### Computed ionisation energy and band gap across films that contain oxygen

We report the ionisation energy and band gap of 11 films that contain oxygen. The values were obtained from r2SCAN calculations in GPAW. All structures were first relaxed with PBEsol, a method other than the one used here.

<table>
<tr><th>crystal</th><th>crystal structure</th><th>film</th><th>ionisation energy (eV)</th><th>band gap (eV)</th></tr>
<tr><td>NiO(001)</td><td>rock salt</td><td>4.1 Å</td><td>3.8</td><td>0.2</td></tr>
<tr><td>Li8Ag2O5(111)</td><td>–</td><td>13 Å, Ag at the surface</td><td>4.6</td><td>0.3</td></tr>
<tr><td>Zn2Cd3O5(001)</td><td>–</td><td>12 Å, Zn at the surface</td><td>6.0</td><td>0.3</td></tr>
<tr><td>AlGaCu2O4(10-10)</td><td>P-3m1</td><td>10.1 Å</td><td>5.0</td><td>1.2</td></tr>
<tr><td>In2O3(0001)</td><td>R-3c</td><td>9.7 Å</td><td>6.8</td><td>1.9</td></tr>
<tr><td>Al8In2O15(0001)</td><td>–</td><td>11 Å, In at the surface</td><td>4.7</td><td>2.5</td></tr>
<tr><td>HfTiO4(100)</td><td>I-4m2</td><td>5.8 Å</td><td>6.9</td><td>3.1</td></tr>
<tr><td>Al3GaO6(11-20)</td><td>R-3</td><td>9.7 Å</td><td>7.7</td><td>3.8</td></tr>
<tr><td>ZrO2(100)</td><td>–</td><td>7 Å, O at the surface</td><td>6.1</td><td>4.0</td></tr>
<tr><td>Lu2O3(0001)</td><td>P-3m1</td><td>11.4 Å</td><td>6.7</td><td>4.3</td></tr>
<tr><td>SiO2(0001)</td><td>P3_221</td><td>9.1 Å</td><td>8.7</td><td>4.4</td></tr>
</table>

SiO2(0001) shows the largest band gap, 4.4 eV. At the other end, NiO(001) has the smallest band gap, 0.2 eV. There is a tendency for the ionisation energy to be higher where the band gap is larger. A departure from this pattern appears for Al8In2O15(0001) and Zn2Cd3O5(001). The band gap is larger for Al8In2O15(0001) (2.5 eV) than for Zn2Cd3O5(001) (0.3 eV), yet the ionisation energy is lower for Al8In2O15(0001) (4.7 eV) than for Zn2Cd3O5(001) (6.0 eV).